The following table summarises degree of spin polarisation near the Fermi level, density of states near the Fermi level and net spin moment per atom for 7 crystals of space group I4mm. The values were computed in VASP 6.6.1 at the r2SCAN level. The mean atomic mass follows directly from the formula of each crystal and is not a calculated result.

```
crystal    degree of spin polarisation (%)  mean atomic mass (u)  DOS within 0.2 eV of the Fermi level (states/eV per atom)  net moment per atom (μB)
Nb2VCN2                               35.8                    46                                                      0.449                       0.3
SrMnInO4                              72.1                    46                                                      0.199                       0.6
ZrCr2CN2                              65.6                    39                                                      0.385                       0.9
FeCoNi                                59.9                    58                                                      0.734                       1.8
SrMn2BiO6                            100.0                    50                                                      0.108                       0.7
CoCuPt                                43.6                   106                                                      0.550                       0.8
CoNiPt                                59.3                   104                                                      0.795                       1.0
```

On the whole, the density of states near the Fermi level is lower where the degree of spin polarisation near the Fermi level is higher, although the tendency is not strict. The tendency does not hold for FeCoNi compared with Nb2VCN2. With degree of spin polarisation near the Fermi level values of 59.9 % and 35.8 %, their densities of states near the Fermi level are 0.734 states/eV per atom and 0.449 states/eV per atom, so the density of states near the Fermi level of FeCoNi is higher. At the ends of the range of the degree of spin polarisation near the Fermi level stand SrMn2BiO6 (100.0 %) and Nb2VCN2 (35.8 %).